### Computed data for crystals of two elements: elastic constant C44, elastic constant C12 and Young's modulus

We calculated the elastic constant C44, elastic constant C12 and Young's modulus of 15 crystals of two elements with WC in SIESTA. The table collects the results.

| crystal | structure | C44 (GPa) | C12 (GPa) | Young's modulus (GPa) |
|---|---|---|---|---|
| VN | rock salt | 131.99 | 172.81 | 438.55 |
| MoSi2 | P6_222 | 144.04 | 76.09 | 376.33 |
| VMn | CsCl type | 97.41 | 136.87 | 338.79 |
| HfO2 | rutile | 104.97 | 210.37 | 272.24 |
| Ni3Pd | Cu3Au type | 133.37 | 191.40 | 250.79 |
| VZn3 | Cu3Au type | 107.25 | 107.20 | 203.06 |
| MnZn3 | Cu3Au type | 112.53 | 104.97 | 183.15 |
| LiPd | WC type | 22.25 | 96.10 | 97.99 |
| ZnSe2 | Pa-3 | 40.57 | 57.67 | 92.37 |
| AlSb | Pa-3 | 32.33 | 35.36 | 77.89 |
| ZnSe | wurtzite | 20.24 | 49.82 | 63.35 |
| Li3Sb | P6_3/mmc | 17.31 | 15.72 | 60.05 |
| CdSe2 | Pa-3 | 21.85 | 48.76 | 55.66 |
| CuI | zinc blende | 18.26 | 48.07 | 35.38 |
| CsBr | CsCl type | 9.39 | 8.63 | 26.47 |

Where the Young's modulus is higher, the elastic constant C44 is mostly higher as well. One exception is VMn, whose Young's modulus (338.79 GPa) is higher than that of MnZn3 (183.15 GPa) while its elastic constant C44 (97.41 GPa) is lower than that of MnZn3 (112.53 GPa).

For the 3 crystals that contain vanadium, the mean Young's modulus is 326.80 GPa, compared with 132.64 GPa for the rest. VN has the highest Young's modulus in the table (438.55 GPa), and CsBr has the lowest Young's modulus (26.47 GPa).